The table holds calculated gap between filled and empty levels and substitution energy. It covers 8 sodium-doped crystals. The calculations used PBE in Quantum ESPRESSO 7.5.

| crystal | crystal structure | defect | gap between filled and empty levels (eV) | substitution energy (eV) |
|---|---|---|---|---|
| SrMgF4 | Cmc2_1 | Na-doped, cell of 24 atoms | 0.0 | 5.88 |
| Mg4SiGeO8 | Ima2 | Na-doped, cell of 28 atoms | 0.0 | 4.40 |
| LiCuO | I4/mmm | Na-doped, cell of 36 atoms | 1.5 | 1.03 |
| Li5CuCl6 | P3m1 | Na-doped, cell of 36 atoms | 1.7 | 0.30 |
| KAuC2N2 | R-3 | Na-doped, cell of 36 atoms | 2.7 | 0.38 |
| Li2HfWO6 | R3 | Na-doped, cell of 40 atoms | 3.0 | 0.79 |
| LiNbO3 | R-3 | Na-doped, cell of 40 atoms | 4.0 | 0.41 |
| Rb2KGaF6 | Fm-3m | Na-doped, cell of 40 atoms | 5.8 | 0.12 |

The substitution energy ranges from 0.12 eV for Na-doped Rb2KGaF6 to 5.88 eV for Na-doped SrMgF4. There is a negative tendency. Where the substitution energy is higher, the gap between filled and empty levels is mostly smaller. Compare Na-doped Li2HfWO6 and Na-doped Li5CuCl6. The substitution energy of Na-doped Li2HfWO6 is higher: 0.79 eV against 0.30 eV. But its gap between filled and empty levels is larger: 3.0 eV against 1.7 eV. Split the table. The 4 crystals that contain lithium average 0.63 eV in substitution energy. The others average 2.70 eV.

The defects are neutral. Their energies refer to atoms exchanged with the pure elements.